### Calculated lattice parameter b and lattice parameter c for crystals of space group Pbam that contain oxygen

Using SevenNet and SevenNet-l3i5, the lattice parameter b and lattice parameter c were calculated for 11 crystals of space group Pbam that contain oxygen, as listed in the table below.

<table>
<tr><th>crystal</th><th>b (Å)</th><th>c (Å)</th></tr>
<tr><td>BaTa2O6</td><td>10.63</td><td>3.951</td></tr>
<tr><td>Pb3O4</td><td>10.14</td><td>3.498</td></tr>
<tr><td>Cd2SiO4</td><td>9.72</td><td>2.958</td></tr>
<tr><td>Zn2SiO4</td><td>9.45</td><td>2.819</td></tr>
<tr><td>HfCd2O4</td><td>10.40</td><td>3.232</td></tr>
<tr><td>Mg2SnO4</td><td>9.96</td><td>3.112</td></tr>
<tr><td>Zn2SnO4</td><td>9.75</td><td>3.306</td></tr>
<tr><td>Mg2SiO4</td><td>8.86</td><td>2.840</td></tr>
<tr><td>Cd2SnO4</td><td>10.12</td><td>3.248</td></tr>
<tr><td>Sr2HfO4</td><td>10.31</td><td>3.375</td></tr>
<tr><td>Sr2ZrO4</td><td>10.33</td><td>3.421</td></tr>
</table>

A larger lattice parameter b tends to come with a larger lattice parameter c in this table. It does not hold for HfCd2O4 and Pb3O4. Here the crystal with the larger lattice parameter b, HfCd2O4 (10.40 Å against 10.14 Å), is also the one whose lattice parameter c is smaller (3.232 Å against 3.498 Å).

Of all the crystals listed, BaTa2O6 comes out with the largest lattice parameter c (3.951 Å), while Zn2SiO4 has the smallest (2.819 Å). Averaged over the 3 crystals that contain silicon, the lattice parameter c is 2.872 Å. For the rest it is 3.393 Å.